The following table reports calculated density of states near the Fermi level, change in volume per atom and distance to the site's neighbours for 14 point defects in crystals that contain gallium, obtained with PBEsol in GPAW 26.7.0.

| crystal | crystal structure | defect | DOS within 0.4 eV of the Fermi level (states/eV per atom) | change in volume (%) | mean distance to neighbours (Å) |
|---|---|---|---|---|---|
| Li3Ga2 | R-3m | Al-doped, cell of 35 atoms | 0.18 | 0.48 | 2.88 |
| Ga3Pt2 | P-3m1 | 11.1% Sn | 0.21 | 2.99 | 2.91 |
| GaBSb2 | R3m | 25% Sn | 0.26 | 3.07 | 2.73 |
| LiGaAg2 | Heusler | Cd-doped, cell of 32 atoms | 0.27 | 0.89 | 2.76 |
| MgGaAu | P-62m | Ag-doped, cell of 27 atoms | 0.29 | −0.40 | 2.74 |
| Ga4In2Au3 | P-3m1 | 6.25% Zn | 0.33 | −0.35 | 2.88 |
| MnGa4 | Im-3m | Zn-doped, cell of 30 atoms | 0.35 | −0.26 | 2.44 |
| GaInTe2 | P4/mmm | 25% Pb | 0.41 | 2.33 | 3.08 |
| GaMo2C | P6_3/mmc | 25% Sn, +1.2% biaxial strain in the (0001) plane | 0.61 | 1.54 | 2.99 |
| Ga4Ru3 | C2/m | 16.7% Ag, −0.5% biaxial strain in the (100) plane | 0.65 | 3.72 | 2.66 |
| Cr3Ga | Pm-3n | 12.5% Ge | 0.67 | −0.13 | 2.54 |
| Ti5Ga4 | P6_3/mcm | 10% Hf | 1.02 | 1.98 | 2.94 |
| Zr3Ga2 | P4/mbm | Cd-doped, cell of 30 atoms | 1.09 | 1.06 | 2.90 |
| Nb3Ga | Pm-3n | Sb-doped, cell of 32 atoms | 1.20 | 0.95 | 2.92 |

With a density of states near the Fermi level of 1.20 states/eV per atom, Sb-doped Nb3Ga stands at the upper end of the range, while Al-doped Li3Ga2, at 0.18 states/eV per atom, marks the lower end. No systematic correlation between the distance to the site's neighbours and the density of states near the Fermi level is apparent in these data. Ga3Pt2 with 11.1% Sn and Sb-doped Nb3Ga have nearly the same distance to the site's neighbours (2.91 Å and 2.92 Å) but clearly different values of the density of states near the Fermi level (0.21 states/eV per atom and 1.20 states/eV per atom).